# Table: distance to the site's neighbours, maximum atomic spin moment and change in volume per atom for phosphorus-doped crystals that contain selenium

For 6 phosphorus-doped crystals that contain selenium I calculated the distance to the site's neighbours, maximum atomic spin moment and change in volume per atom with r2SCAN+D3(BJ), using the unnamed code, and the following table sets out the results.

```
crystal  crystal structure                     defect  mean distance to neighbours (Å)  max. spin moment of an atom (μB)  change in volume (%)
Bi2SeO2             I4/mmm  P-doped, cell of 25 atoms                            3.516                             0.480                −0.339
Cd3SeS2              I-4m2  P-doped, cell of 30 atoms                            2.503                             0.243                −0.759
SnSeS                 P2/m  P-doped, cell of 24 atoms                            2.583                             0.366                −1.659
VSe2             CdI2 type  P-doped, cell of 27 atoms                            2.351                             1.285                −1.487
In2SeS              P6_3mc  P-doped, cell of 32 atoms                            2.508                             0.233                −0.067
KNaSe         half-Heusler  P-doped, cell of 24 atoms                            3.144                             0.613                 0.293
```

If we sort the table by maximum atomic spin moment, P-doped In2SeS comes at one end with 0.233 μB and P-doped VSe2 at the other with 1.285 μB. A plot of maximum atomic spin moment against change in volume per atom for these crystals would show no clear trend. Among the 3 crystals that contain sulfur, the maximum atomic spin moment averages 0.281 μB. Among the others it averages 0.793 μB.